We calculated maximum shift of a host atom, defect formation energy and outward shift of the neighbours for 12 hafnium vacancies. The method was PBE+D3(BJ), and the program was VASP.

| crystal | crystal structure | defect | max. shift of a host atom (Å) | defect formation energy (eV) | mean outward shift of neighbours (Å) |
|---|---|---|---|---|---|
| Hf3SeS5 | P31m | Hf vacancy, cell of 26 atoms | 0.632 | 7.9 | 0.1 |
| Hf2TiS6 | C2/m | Hf vacancy, cell of 26 atoms | 0.761 | 7.9 | 0.0 |
| Hf3Se2S4 | P-3m1 | Hf vacancy (next to 6 S), cell of 35 atoms | 0.091 | 9.0 | 0.0 |
| HfTeSe | P3m1 | Hf vacancy (next to 6 Se), cell of 35 atoms | 0.135 | 6.6 | 0.0 |
| ZrHf2TiS8 | P2/m | Hf vacancy (site 2 of 2), cell of 23 atoms | 0.045 | 9.2 | 0.0 |
| ZrHf3S8 | C2/m | Hf vacancy (site 2 of 2), cell of 23 atoms | 0.072 | 9.2 | 0.0 |
| HfTiSe4 | P-3m1 | Hf vacancy, cell of 23 atoms | 0.045 | 6.7 | 0.0 |
| HfS2 | CdI2 type | Hf vacancy, cell of 26 atoms | 0.839 | 2.2 | 0.0 |
| Hf3Ti2Te4Se6 | P3m1 | Hf vacancy (site 2 of 3), cell of 44 atoms | 0.223 | 6.7 | -0.1 |
| ZrHf3Se8 | P-3m1 | Hf vacancy (site 1 of 2), cell of 35 atoms | 0.136 | 7.3 | -0.1 |
| Hf2TeSe3 | P2_1/m | Hf vacancy (next to 6 Se), cell of 23 atoms | 1.858 | 6.1 | -0.3 |
| HfCl4 | P2/c | Hf vacancy, cell of 29 atoms | 2.209 | 0.7 | -0.4 |

Averaged over the 3 crystals that contain zirconium, the defect formation energy is 8.6 eV. The remaining crystals give 6.0 eV. Where the maximum shift of a host atom is larger, the defect formation energy is usually lower. The tendency does not hold for the Hf vacancy in Hf2TiS6 and the Hf vacancy in HfTeSe. The Hf vacancy in Hf2TiS6 has a larger maximum shift of a host atom (0.761 Å vs. 0.135 Å). Its defect formation energy is nonetheless higher (7.9 eV vs. 6.6 eV). A further exception is the Hf vacancy in Hf3SeS5 compared with the Hf vacancy in HfTiSe4. The maximum shift of a host atom of the Hf vacancy in Hf3SeS5 is larger: 0.632 Å versus 0.045 Å. Its defect formation energy is still higher: 7.9 eV versus 6.7 eV.

The defect energies refer to the pure elements as the source and sink of atoms. The defects carry no charge.